The data cover 9 films with (111) faces. Their surface energy and mean nearest-neighbour distance were computed in UPET 0.3.1 at the PET-MAD-S 1.6 level.

```
crystal,crystal structure,film,surface energy (J/m²),mean nearest-neighbour distance (Å)
W(111),Pm-3n,4.0 Å,3.787,2.5307
TaCo3(111),Cu3Au type,8.4 Å,3.063,2.4792
HfIr3(111),Cu3Au type,6.9 Å,2.840,2.7325
Ru(111),fcc,8.8 Å,2.317,2.5743
Rh(111),fcc,10.9 Å,2.269,2.6519
InPt3(111),Cu3Au type,4.6 Å,1.475,2.7725
Al(111),fcc,18.7 Å,1.011,2.8244
Al3Ag(111),Cu3Au type,4.7 Å,0.797,2.8197
BaCl2(111),fluorite,16.7 Å,0.233,3.1637
```

W(111) has the highest surface energy, with 3.787 J/m². BaCl2(111) has the lowest, with 0.233 J/m². The mean nearest-neighbour distance and the surface energy tend to move in opposite directions. Where the mean nearest-neighbour distance is larger, the surface energy is mostly lower. W(111) and TaCo3(111) go against this tendency. W(111) has the larger mean nearest-neighbour distance of the two (2.5307 Å against 2.4792 Å). Yet its surface energy is higher (3.787 J/m² against 3.063 J/m²).